The following table gives the calculated volume per atom and lattice parameter c of 10 crystals of space group Imm2 that contain nitrogen. The calculations were carried out with PBE+D3 in CP2K 2026.2. Unlike the other quantities, the mean atomic mass follows from the formula and is not a calculated result.

| crystal | volume per atom (Å³) | c (Å) | mean atomic mass (u) |
|---|---|---|---|
| AlB3N4 | 10.197 | 4.7020 | 14.4 |
| B3PN2 | 7.717 | 3.9515 | 15.2 |
| In2B3N5 | 9.106 | 4.4282 | 33.2 |
| Ge2N2O | 13.968 | 4.8740 | 37.9 |
| Al3As2N | 17.980 | 5.1653 | 40.8 |
| Ga2InN3 | 13.013 | 4.7226 | 49.4 |
| Ga3As2N | 18.864 | 5.2799 | 62.2 |
| Ga2BiN3 | 14.362 | 4.8602 | 65.1 |
| Al2Ga3Sb3N2 | 20.727 | 5.5500 | 65.6 |
| In3As2N | 24.022 | 5.7157 | 84.7 |

The lattice parameter c ranges from 3.9515 Å for B3PN2 to 5.7157 Å for In3As2N. Crystals with a larger volume per atom tend to have a larger lattice parameter c as well. The tendency does not hold for Ga2BiN3 and Ge2N2O. Here Ga2BiN3 has the larger volume per atom (14.362 Å³, against 13.968 Å³ for Ge2N2O), but its lattice parameter c, 4.8602 Å, is smaller than the 4.8740 Å found for Ge2N2O. The 3 crystals that contain boron have a mean lattice parameter c of 4.3606 Å, while the mean for the remaining crystals is 5.1668 Å. In the series Al3As2N 5.1653 Å, Ga3As2N 5.2799 Å, In3As2N 5.7157 Å, in which a single element is replaced by the next one down its group, the lattice parameter c rises at each step.